Computed minimum direct gaps of crystals that contain lead

Calculated here with HSE06@PBE in GPAW: minimum direct gaps of 16 crystals that contain lead, one row per crystal. No relaxation was part of these runs. The structures had already been relaxed with PBEsol. The mean atomic mass is not a calculated result but follows directly from the formula.

| crystal | minimum direct gap (eV) | mean atomic mass (u) |
|---|---|---|
| CdPbTe2 (Cm) | 1.646 | 143.7 |
| Pb2TeS (P3m1) | 0.414 | 143.5 |
| Pb4TeSe2S (Cm) | 0.720 | 143.3 |
| Cs2Pb2IBr5 (Cmmm) | 2.039 | 120.7 |
| CdPbSe2 (R3m) | 2.196 | 119.4 |
| Al2PbTe4 (I422) | 1.531 | 110.2 |
| MgPbSe2 (R3m) | 2.213 | 97.4 |
| Cd3Pb5O8 (Imm2) | 2.347 | 93.8 |
| Ba3Ta2PbO9 (P-3m1) | 3.853 | 75.0 |
| LaNbPb2O6 (Fm-3m) | 2.850 | 74.2 |
| MgPbO2 (P4/nmm) | 2.849 | 65.9 |
| K2PbO3 (Cmcm) | 2.675 | 55.6 |
| CaZr2PbO6 (P4mm) | 4.925 | 52.6 |
| Li2PbO2 (P2_12_12_1) | 2.904 | 50.6 |
| Ag2PbP2O7 (P-1) | 3.789 | 49.7 |
| Si7PbC8 (P3m1) | 1.733 | 31.2 |

On the whole, mean atomic mass and minimum direct gap move in opposite directions. Where the mean atomic mass is higher, the minimum direct gap is mostly smaller. An exception is Ba3Ta2PbO9 against Si7PbC8. Its mean atomic mass is higher (75.0 u against 31.2 u), yet its minimum direct gap is larger (3.853 eV against 1.733 eV).

The 4 crystals that contain tellurium have a mean minimum direct gap of 1.078 eV, against 2.864 eV for the rest. CaZr2PbO6 has the largest minimum direct gap of the set, 4.925 eV, while the smallest minimum direct gap is that of Pb2TeS, 0.414 eV.